# Mean nearest-neighbour distance, work function and surface energy of films with (001) faces from calculation

Collected here are the mean nearest-neighbour distance, work function and surface energy of 8 films with (001) faces. None of the values is taken from experiment, since each was obtained in a PBE calculation with Quantum ESPRESSO.

```
crystal,crystal structure,film,mean nearest-neighbour distance (Å),work function (eV),surface energy (J/m²)
TiSi(001),Pnma,5.0 Å,2.4718,4.299,2.4
Zr(001),fcc,4.5 Å,3.0232,3.994,1.3
CdAg2(001),Immm,18.0 Å,2.9243,4.052,0.8
YAs(001),rock salt,8.7 Å,2.8654,3.748,0.7
Pt(001),fcc,17.9 Å,2.7860,5.675,1.9
TiC(001),rock salt,13.0 Å,2.1262,4.524,1.6
CuF2(001),P2_1/c,7.0 Å,1.8815,7.244,0.5
CoSi(001),P2_13,4.4 Å,2.2877,4.631,1.9
```

On the whole, the mean nearest-neighbour distance is smaller where the work function is larger, even if not every pair of crystals follows this pattern. An exception to the trend appears when Pt(001) is compared with TiC(001). The work function of Pt(001), 5.675 eV, is larger than that of TiC(001), 4.524 eV, and still its mean nearest-neighbour distance is larger, 2.7860 Å against 2.1262 Å. Of all the crystals listed, Zr(001) shows the largest mean nearest-neighbour distance (3.0232 Å) and CuF2(001) the smallest (1.8815 Å).